### Results for bismuth-doped crystals that contain selenium: change in volume per atom and substitution energy

The table below holds the change in volume per atom and substitution energy of 6 bismuth-doped crystals that contain selenium, obtained from PBEsol calculations performed in GPAW 26.7.0.

```
crystal     crystal structure                                                                 defect  change in volume (%)  substitution energy (eV)
Cd4Te3Se                P-43m                                             Bi-doped, cell of 32 atoms                 1.383                     2.084
Cu2ZnSnSe4                I-4                                             Bi-doped, cell of 32 atoms                 1.132                     0.924
TeSe5                      P1                                             Bi-doped, cell of 30 atoms                 1.123                    -0.169
Se                     P3_121  Bi-doped, −2.25% biaxial strain in the (0001) plane, cell of 27 atoms                 0.594                    -0.016
Sn3TeSe2                P-3m1                                             Bi-doped, cell of 24 atoms                -0.193                     0.986
Mn3TeSe2                P-3m1                                             Bi-doped, cell of 36 atoms                -0.258                     1.282
```

At the extremes of substitution energy lie Bi-doped Cd4Te3Se, with 2.084 eV, and Bi-doped TeSe5, with -0.169 eV. No consistent trend connects the change in volume per atom with the substitution energy here. Bi-doped Cu2ZnSnSe4 (change in volume per atom 1.132 %, substitution energy 0.924 eV) and Bi-doped TeSe5 (change in volume per atom 1.123 %, substitution energy -0.169 eV) match in change in volume per atom but not in substitution energy. Each defect is neutral. The reference for exchanged atoms is the corresponding pure element.